# Crystals of four elements: net spin moment per atom and density of states near the Fermi level

This table covers 9 crystals of four elements. The columns give net spin moment per atom and density of states near the Fermi level, calculated with WC in GPAW. The structures used here come from a relaxation with PBEsol. That step came first. The mean atomic mass comes from the formula, not from the calculations.

| crystal | net moment per atom (μB) | DOS within 0.2 eV of the Fermi level (states/eV per atom) | mean atomic mass (u) |
|---|---|---|---|
| Sr2CuTeO6 (Fm-3m) | 0.000 | 0.320 | 46.24 |
| Sr2TiReO6 (Fm-3m) | 0.000 | 0.412 | 50.53 |
| Al4CoNiPt2 (I4mm) | 0.066 | 0.429 | 76.96 |
| Cs2NaMnF6 (Fm-3m) | 0.400 | 0.494 | 45.77 |
| VAgSeO (Pmm2) | 0.468 | 0.469 | 63.45 |
| AlGaFe4B4 (Cmmm) | 0.472 | 0.492 | 36.33 |
| Mn3In2Re3C2 (P-4m2) | 0.635 | 0.793 | 97.71 |
| FeCo3Ni3Pd (P-4m2) | 1.215 | 1.118 | 64.39 |
| Fe5Co3NiPt (P4mm) | 1.941 | 0.856 | 70.98 |

Split the table by whether the crystals contain iron. The 3 that do have a mean net spin moment per atom of 1.209 μB. The others have a mean of 0.262 μB. Crystals with a higher density of states near the Fermi level mostly have a larger net spin moment per atom as well. Compare Cs2NaMnF6 and VAgSeO. For Cs2NaMnF6, the density of states near the Fermi level is 0.494 states/eV per atom, for VAgSeO it is 0.469 states/eV per atom. So the density of states near the Fermi level of Cs2NaMnF6 is higher. But the net spin moment per atom of Cs2NaMnF6, 0.400 μB, is smaller than that of VAgSeO, 0.468 μB.

The calculations say nothing about whether each crystal can be made. Some of them exist only on paper.